For 7 sheets that contain selenium, the band gap, electron affinity and ionisation energy were calculated with HSE06@PBE using GPAW, and the results are collected in the table below. Each structure had already been relaxed with rVV10, and these calculations were performed on the resulting geometries.

| crystal | form | band gap (eV) | electron affinity (eV) | ionisation energy (eV) |
|---|---|---|---|---|
| PbSeO3 | 2 layers | 4.30 | 2.5 | 6.8 |
| WSe2 | single layer | 2.13 | 3.2 | 5.3 |
| MoSe2 | 3 layers | 1.47 | 3.7 | 5.2 |
| Cd2AsPSe6 | 4 layers | 1.71 | 4.7 | 6.4 |
| WMoSe4 | single layer | 1.90 | 3.4 | 5.3 |
| Sb2Se3 | single layer | 1.27 | 4.3 | 5.6 |
| GaAsP2Se6 | single layer | 1.55 | 4.0 | 5.5 |

In terms of band gap, PbSeO3 (4.30 eV) and Sb2Se3 (1.27 eV) mark the two ends of the range. As a rule, though not without exceptions, the crystals with a larger band gap are those with a smaller electron affinity. One departure from the trend involves Cd2AsPSe6 and MoSe2. The band gap is 1.71 eV for Cd2AsPSe6 and 1.47 eV for MoSe2, whereas the electron affinity is 4.7 eV and 3.7 eV respectively, so the electron affinity of Cd2AsPSe6 is larger despite its larger band gap.